The following 14 crystals that contain hafnium are shown with Young's modulus and longitudinal speed of sound. The calculations used PET-MAD-S 1.6 and were run in UPET.

\begin{tabular}{lrr}
\hline
crystal & Young's modulus (GPa) & longitudinal speed of sound (km/s) \\
\hline
Hf2Zn (I4/mmm) & 116.29 & 3.7 \\
Hf3Pt4Si (Pm) & 108.12 & 3.7 \\
ScHfVW2Mo (Cm) & 186.82 & 4.7 \\
Hf2TiSi3 (P-3m1) & 125.72 & 5.0 \\
ZrHf5N4 (Pm) & 286.00 & 5.2 \\
ZrHf3Si4C8 (Cm) & 158.71 & 6.1 \\
ZrHfNbN3 (I4mm) & 295.31 & 6.3 \\
Zr4Hf3C2N5 (I4mm) & 346.73 & 6.4 \\
Zr2HfW3N6 (P3) & 395.03 & 6.5 \\
Zr3Hf2TiN6 (Cm) & 333.39 & 6.6 \\
HfMo2N3 (Cm) & 381.75 & 6.6 \\
ZrHfTi2N4 (P2/m) & 356.82 & 7.2 \\
Hf2Ti3C5 (R-3m) & 423.44 & 7.5 \\
HfSi3Ge2N8 (Cc) & 242.18 & 7.8 \\
\hline
\end{tabular}

Averaged over the 8 crystals that contain nitrogen, the longitudinal speed of sound is 6.6 km/s. For the others it is 5.1 km/s. In general, the higher the Young's modulus, the higher the longitudinal speed of sound. One exception is Zr2HfW3N6 against HfSi3Ge2N8. Zr2HfW3N6 has the higher Young's modulus (395.03 GPa against 242.18 GPa), but its longitudinal speed of sound is lower: 6.5 km/s against 7.8 km/s.